This memo reports ionisation energy, minimum direct gap and electron affinity for 8 films that contain aluminium. All values come from vdW-DF-C09 calculations in SIESTA 5.4.2. The structures are relaxed with PBE first and then used as they are.

```
crystal,crystal structure,film,ionisation energy (eV),minimum direct gap (eV),electron affinity (eV)
AlWN2(11-20),P3m1,6.0 Å,3.9,0.403,3.58
Sc3Al2N5(100),C2/m,13.9 Å,4.5,1.175,3.62
Al3AsP2(100),I-4m2,3.9 Å,5.7,2.238,3.65
Al2AsP(11-20),P3m1,11.9 Å,5.4,1.681,3.79
Al2Ga3As5(11-20),R3m,8.1 Å,5.1,1.415,3.97
AlGa2As3(010),Imm2,12.2 Å,5.1,1.288,4.07
AlInSbAs(11-20),P3m1,15.3 Å,4.8,0.561,4.27
AlAs(110),zinc blende,10.1 Å,5.3,1.285,4.46
```

The minimum direct gap ranges from 0.403 eV for AlWN2(11-20) up to 2.238 eV for Al3AsP2(100). Crystals with a larger minimum direct gap mostly have a higher ionisation energy as well. The trend fails for Al2Ga3As5(11-20) against AlAs(110): Al2Ga3As5(11-20) leads in minimum direct gap (1.415 eV against 1.285 eV), but its ionisation energy is lower (5.1 eV against 5.3 eV).